### Calculated density, elastic constant C11 and elastic constant C44 of elemental crystals

The table lists the density, elastic constant C11 and elastic constant C44 of 10 elemental crystals, calculated with PET-OMAD-S in UPET.

| crystal | structure | density (g/cm³) | C11 (GPa) | C44 (GPa) |
|---|---|---|---|---|
| In | I4/mmm | 7.39 | 36.9 | 10.7 |
| Si | I4_1/amd | 3.10 | 160.2 | 56.5 |
| Sn | fcc | 7.49 | 49.6 | 11.8 |
| Sn | I4_1/amd | 7.36 | 66.6 | 17.0 |
| Sb | Pm-3m | 7.05 | 144.9 | 18.4 |
| Li | fcc | 0.57 | 17.2 | 11.0 |
| Au | bcc | 19.26 | 155.9 | 57.3 |
| Si | R-3 | 2.65 | 157.2 | 37.2 |
| Ti | P6/mmm | 4.83 | 191.8 | 37.4 |
| Te | P3_221 | 6.66 | 49.8 | 46.5 |

Range of the elastic constant C44: from 10.7 GPa for In to 57.3 GPa for Au. A higher elastic constant C11 mostly goes with a higher elastic constant C44 in this table. Ti runs against this: its elastic constant C11 is higher than that of Au (191.8 GPa against 155.9 GPa), yet its elastic constant C44 is lower (37.4 GPa against 57.3 GPa). Sb compared with Te is an exception too. Although the elastic constant C11 of Sb is higher (144.9 GPa against 49.8 GPa), its elastic constant C44 is lower: 18.4 GPa against 46.5 GPa. Sn (fcc) and Te have nearly the same elastic constant C11 (49.6 GPa and 49.8 GPa) but clearly different elastic constant C44 (11.8 GPa and 46.5 GPa).